# The transverse speed of sound and elastic constant C44 of crystals of space group P4/mmm

Calculations with rev-vdW-DF2, carried out in CP2K, provide the transverse speed of sound and elastic constant C44 of the 9 crystals of space group P4/mmm listed in the table below.

```
crystal       transverse speed of sound (km/s)  C44 (GPa)
Pb2TeS                                     1.9       15.0
Sn2Pb2TeSe2S                               2.0       15.7
Sn2TeS                                     2.2       15.1
HfTaGe2                                    2.3       31.2
Ge2TeSe                                    2.6       24.8
Ge2TeS                                     2.8       24.3
TiMoN2                                     4.1       92.0
HfNbCN                                     4.1      145.7
ZrNbCN                                     4.9      152.1
```

As a general tendency, rather than a rule, the crystals with a higher transverse speed of sound are also those with a higher elastic constant C44. Ge2TeS departs from this tendency: its transverse speed of sound is higher than that of HfTaGe2 (2.8 km/s against 2.3 km/s), yet its elastic constant C44 is lower (24.3 GPa against 31.2 GPa). As one element is replaced by its heavier group neighbours (Ge2TeS 24.3 GPa, Sn2TeS 15.1 GPa, Pb2TeS 15.0 GPa), the elastic constant C44 declines steadily.